### Computed values: band gap, minimum optical phonon frequency and mean nearest-neighbour distance of crystals that contain gallium

The table covers 9 crystals that contain gallium. Its columns give the band gap, minimum optical phonon frequency and mean nearest-neighbour distance, computed with PBE+D3 in CP2K 2026.2.

```
crystal    structure  band gap (eV)  min. optical phonon at Γ (cm⁻¹)  mean nearest-neighbour distance (Å)
Al2GaSb3        P3m1           0.48                               47                                2.681
GaIn2Sb3        P3m1           0.00                               31                                2.774
AlGaInAs3         Cm           0.40                               59                                2.498
GaBPN          P-6m2           0.45                               99                                1.852
Ga2InSbP2       P3m1           0.00                               39                                2.495
Al2GaAs3        P3m1           1.03                              −25                                2.473
CaGaSnH         P3m1           0.19                              123                                2.163
Al2GaP3         P3m1           1.61                               98                                2.371
GaBP2            R3m           0.44                              142                                2.074
```

The highest minimum optical phonon frequency belongs to GaBP2, with 142 cm⁻¹. The lowest minimum optical phonon frequency belongs to Al2GaAs3, with −25 cm⁻¹. On the whole, a crystal with a higher minimum optical phonon frequency has a smaller mean nearest-neighbour distance. This is a tendency, not a law.

Al2GaSb3 is an exception. Its minimum optical phonon frequency is higher than that of Al2GaAs3 (47 cm⁻¹ against −25 cm⁻¹). Yet its mean nearest-neighbour distance is larger: 2.681 Å against 2.473 Å. Compare GaBPN and Al2GaP3. The minimum optical phonon frequency is nearly equal, 99 cm⁻¹ against 98 cm⁻¹, but the mean nearest-neighbour distance is not: 1.852 Å for GaBPN, 2.371 Å for Al2GaP3. Measured band gaps are usually larger than those calculated with PBE+D3. A word on the signs. The table lists imaginary frequencies as negative numbers. Any such value shows that this form of the structure is not stable. These results say nothing about whether each crystal can actually be made. Some of them exist only on paper.